Calculations with r2SCAN+rVV10 in the unnamed plane-wave code give the energy above the bulk and minimum direct gap for each of the 9 sheets that contain selenium in the table.

| crystal | form | energy above the bulk (J/m²) | minimum direct gap (eV) |
|---|---|---|---|
| Pt4SeS3O4 | single layer | 0.75 | 1.37 |
| GaInSe2 | 4 layers | 0.39 | 1.90 |
| MoSe2 | 3 layers | 0.38 | 1.52 |
| HfSe2 | 3 layers | 0.32 | 1.75 |
| SnSb2Te2Se2 | single layer | 0.31 | 0.57 |
| ZrTiSnSe6 | 2 layers | 0.30 | 0.67 |
| SnSeS | 4 layers | 0.29 | 1.06 |
| Ge2SnSe3S3 | single layer | 0.28 | 1.19 |
| AgBiP2Se6 | single layer | 0.27 | 1.86 |

No clear connection between the minimum direct gap and the energy above the bulk can be read from this table.